# Computed minimum direct gap, mean nearest-neighbour distance and density across crystals that contain silicon

Here we compare minimum direct gap, mean nearest-neighbour distance and density for 13 crystals that contain silicon. The values come from calculations with PBEsol, run in VASP 6.6.1. The mean atomic mass is not a calculated result. It follows from the formula.

\begin{tabular}{lrrrrr}
\hline
crystal & structure & minimum direct gap (eV) & mean atomic mass (u) & mean nearest-neighbour distance (Å) & density (g/cm³) \\
\hline
SiGe9 & I-4m2 & 0.26 & 68.18 & 2.4393 & 5.0 \\
MgAg2SiS4 & I-4 & 1.90 & 49.55 & 2.2705 & 3.9 \\
Fe2Si3 & P-4c2 & 0.20 & 39.19 & 2.1982 & 5.6 \\
ZrHfSi2O8 & Amm2 & 3.09 & 37.82 & 1.8599 & 5.6 \\
Si4Ge & I-4m2 & 0.40 & 36.99 & 2.3644 & 3.0 \\
ZrSiC2 & Cm & 0.43 & 35.83 & 1.9776 & 4.5 \\
Mg2HfSiO6 & Cc & 4.79 & 35.12 & 1.8318 & 5.2 \\
ZnSi2SnO6 & C2/c & 3.26 & 33.63 & 1.7147 & 4.2 \\
Si15Ge & P3m1 & 0.86 & 30.87 & 2.3537 & 2.5 \\
ZrSi2C3 & I-4m2 & 0.21 & 30.57 & 1.9538 & 4.2 \\
Si3SnO8 & R3m & 3.21 & 27.58 & 1.6337 & 2.3 \\
Mg3Ti2ZnSi2O12 & P1 & 3.55 & 24.11 & 1.7773 & 3.7 \\
SiC7 & P3m1 & 3.05 & 14.02 & 1.5716 & 3.4 \\
\hline
\end{tabular}

The largest minimum direct gap belongs to Mg2HfSiO6 (4.79 eV). The smallest minimum direct gap belongs to Fe2Si3 (0.20 eV). As a rule, a larger minimum direct gap goes with a smaller mean nearest-neighbour distance. Some crystals may not follow it.

One exception is Mg2HfSiO6 compared with SiC7. The minimum direct gap of Mg2HfSiO6 is larger (4.79 eV against 3.05 eV). Its mean nearest-neighbour distance, 1.8318 Å, is still larger than the 1.5716 Å of SiC7. Of the crystals listed, 5 contain oxygen. On average their minimum direct gap is 3.58 eV, against 0.91 eV for the rest.